We report the mean nearest-neighbour distance and density of 15 crystals that contain carbon, calculated at the AM05 level with VASP 6.6.1. The mean atomic mass is set by the formula, not by the calculations.

```
crystal             mean atomic mass (u)  mean nearest-neighbour distance (Å)  density (g/cm³)
HfNbC2 (P4/mmm)                       74                                2.250             10.7
NbSiC2 (R3m)                          36                                1.955              4.9
TaSiC2 (P6_3mc)                       58                                1.955              8.0
Ta3CrC2 (P6_3/mmc)                   103                                2.266             13.8
ZrSiC2 (R3m)                          36                                1.969              4.5
NbC (WC type)                         52                                2.265              7.6
Ti2GeC (P6_3/mmc)                     45                                2.258              5.8
In2Co6CN (Fm-3m)                      61                                2.044              9.3
Ni2C (I4/mcm)                         43                                2.061              8.5
Zr4CN3 (I4/mmm)                       52                                2.279              7.2
Si3GeC4 (Cm)                          26                                1.894              4.0
CrRuCN (P6_3mc)                       45                                1.983              8.4
MgNi3C (Pm-3m)                        42                                2.042              6.6
ZrMoCN (R3m)                          53                                2.195              8.0
GeSnPbC (Pmm2)                       103                                2.360              7.3
```

The mean atomic mass and the mean nearest-neighbour distance broadly rise together: where the mean atomic mass is higher, the mean nearest-neighbour distance is mostly larger. The trend does not hold for TaSiC2 and Ni2C. Although TaSiC2 has the higher mean atomic mass (58 u versus 43 u), its mean nearest-neighbour distance of 1.955 Å is smaller than the 2.061 Å of Ni2C.